**Table of minimum optical phonon frequency, maximum zone-centre phonon frequency without LO shift, Poisson's ratio and bulk modulus: crystals of space group Pm**

The table below lists the minimum optical phonon frequency, maximum zone-centre phonon frequency without LO shift, Poisson's ratio and bulk modulus of 13 crystals of space group Pm, all calculated with MACE-MPA-0 in MACE 0.3.16.

```
crystal      min. optical phonon at Γ (cm⁻¹)  max. phonon at Γ, no LO shift (cm⁻¹)  Poisson's ratio  bulk modulus (GPa)
Mg2In2HgPb                              16.4                                   175             0.43               35.45
CoPd5Si2Ge                              74.9                                   361             0.35              166.65
TaPt7Si8                                35.3                                   376             0.34              189.78
Mg2ZnCdS4                               52.8                                   327             0.34               56.46
Mg4TeSe2S                               48.3                                   295             0.34               44.02
NiPd4Pt3Si8                             54.7                                   379             0.32              158.82
TaNbVN3                                102.3                                   567             0.32              321.67
Pt3Ir5WMo7                              68.7                                   218             0.29              322.63
Ti4CoNi3Si4                            118.0                                   395             0.28              167.81
Si2SnPbO8                               98.4                                   812             0.28              190.96
Zr2TiMoSi4                             117.5                                   378             0.25              154.81
Sc4AlIn3N8                              90.9                                   591             0.25              185.15
Hf2Ta3NbC6                             101.4                                   662             0.24              342.16
```

The highest Poisson's ratio in the table belongs to Mg2In2HgPb (0.43), and the lowest to Hf2Ta3NbC6 (0.24). There is a general tendency in the table for a higher minimum optical phonon frequency to go with a lower Poisson's ratio, although it does not hold for every pair. TaNbVN3 goes against this: its minimum optical phonon frequency is higher than that of Sc4AlIn3N8 (102.3 cm⁻¹ against 90.9 cm⁻¹), yet its Poisson's ratio is higher (0.32 against 0.25). Ti4CoNi3Si4 and Hf2Ta3NbC6 are a further exception: Ti4CoNi3Si4 has the higher minimum optical phonon frequency (118.0 cm⁻¹ against 101.4 cm⁻¹), yet its Poisson's ratio is higher, at 0.28 against 0.24. Of the crystals listed, 3 contain magnesium. Their mean Poisson's ratio is 0.37, whilst the others come to 0.29. Nearly matching minimum optical phonon frequency values, 102.3 cm⁻¹ for TaNbVN3 and 101.4 cm⁻¹ for Hf2Ta3NbC6, sit alongside a clear difference in Poisson's ratio, 0.32 against 0.24.